Table: mean nearest-neighbour distance and density of crystals that contain carbon

This table collects calculated mean nearest-neighbour distance and density for 11 crystals that contain carbon. The calculations used PET-OMAD-S+D3(BJ) and were carried out in UPET 0.3.1.

```
crystal        structure  mean nearest-neighbour distance (Å)  density (g/cm³)
NbBiC2            P6_3mc                                2.102            7.814
ZrSiC2            P6_3mc                                1.960            4.598
Al4C3               R-3m                                1.953            3.037
HfSiC2            P6_3mc                                1.939            7.477
TiSiC2            P6_3mc                                1.908            3.645
TiSi2C3           P6_3mc                                1.899            3.532
Si5PbC6               Cm                                1.894            5.158
TiSi3C4              R3m                                1.890            3.473
SiC             P6_3/mmc                                1.777            2.158
CO2             P4_12_12                                1.372            3.272
SnH20Se2C8Cl4     P2_1/c                                1.342            2.293
```

As a rule, the mean nearest-neighbour distance rises as the density rises, although individual crystals deviate. Compare Si5PbC6 and Al4C3: the density is 5.158 g/cm³ for Si5PbC6 and 3.037 g/cm³ for Al4C3, so Si5PbC6 has the higher density. Its mean nearest-neighbour distance is nevertheless smaller, at 1.894 Å against 1.953 Å. A further case concerns HfSiC2 and ZrSiC2. Here HfSiC2 has the higher density, 7.477 g/cm³ against 4.598 g/cm³ for ZrSiC2, and its mean nearest-neighbour distance (1.939 Å) is still smaller than that of ZrSiC2 (1.960 Å).